Crystals that contain antimony: minimum direct gaps

The minimum direct gaps below were calculated for 9 crystals that contain antimony with PW91, using FLEUR MaX-R8.1. Structures were relaxed beforehand with PBEsol. Mean atomic masses are fixed by the formulas and need no calculation.

```json
[
  {"crystal": "Al3InSb2As2", "structure": "Pmm2", "mean atomic mass (u)": 73.64, "minimum direct gap (eV)": 0.43},
  {"crystal": "AlIn2Sb3", "structure": "I-4m2", "mean atomic mass (u)": 103.65, "minimum direct gap (eV)": 0.19},
  {"crystal": "Ga3SbP2", "structure": "I-4m2", "mean atomic mass (u)": 65.48, "minimum direct gap (eV)": 0.49},
  {"crystal": "Ca3SbN", "structure": "Pm-3m", "mean atomic mass (u)": 51.20, "minimum direct gap (eV)": 0.39},
  {"crystal": "AlGaSbP", "structure": "Pmm2", "mean atomic mass (u)": 62.36, "minimum direct gap (eV)": 0.39},
  {"crystal": "TaPbSbO6", "structure": "F-43m", "mean atomic mass (u)": 67.32, "minimum direct gap (eV)": 2.87},
  {"crystal": "BaMg2Sb2", "structure": "P-3m1", "mean atomic mass (u)": 85.89, "minimum direct gap (eV)": 1.57},
  {"crystal": "InAlSb2", "structure": "P3m1", "mean atomic mass (u)": 96.33, "minimum direct gap (eV)": 0.41},
  {"crystal": "AlGaSbAs", "structure": "R3m", "mean atomic mass (u)": 73.35, "minimum direct gap (eV)": 0.42}
]
```

The minimum direct gap is largest for TaPbSbO6, at 2.87 eV, and smallest for AlIn2Sb3, at 0.19 eV. Here minimum direct gap says little about mean atomic mass.